### Screening of crystals of space group I-4 by band gaps

For this screening we calculated the band gaps of 8 crystals of space group I-4 using PBE+rVV10L as implemented in VASP, and the results are collected in the table. Structural relaxation was done in a separate step with PBEsol, ahead of these calculations. The mean atomic mass in the table is not a calculated result but follows directly from each formula.

\begin{tabular}{lrr}
\hline
crystal & band gap (eV) & mean atomic mass (u) \\
\hline
In2CuTe4 & 0.00 & 115 \\
ZrSnSe4 & 0.86 & 88 \\
InCuSn2P4 & 0.24 & 67 \\
ZnAg2SnS4 & 0.45 & 66 \\
Ca2TiGeAs4 & 0.00 & 63 \\
ZrSnS4 & 1.41 & 56 \\
LaYScAlO6 & 3.54 & 40 \\
Ca2TiGeN4 & 2.86 & 32 \\
\hline
\end{tabular}

There is a general tendency for a larger band gap to come with a lower mean atomic mass, with some exceptions. Not every crystal fits, though. ZrSnSe4 has a band gap of 0.86 eV against 0.00 eV for Ca2TiGeAs4, but its mean atomic mass, at 88 u, is higher than the 63 u of Ca2TiGeAs4.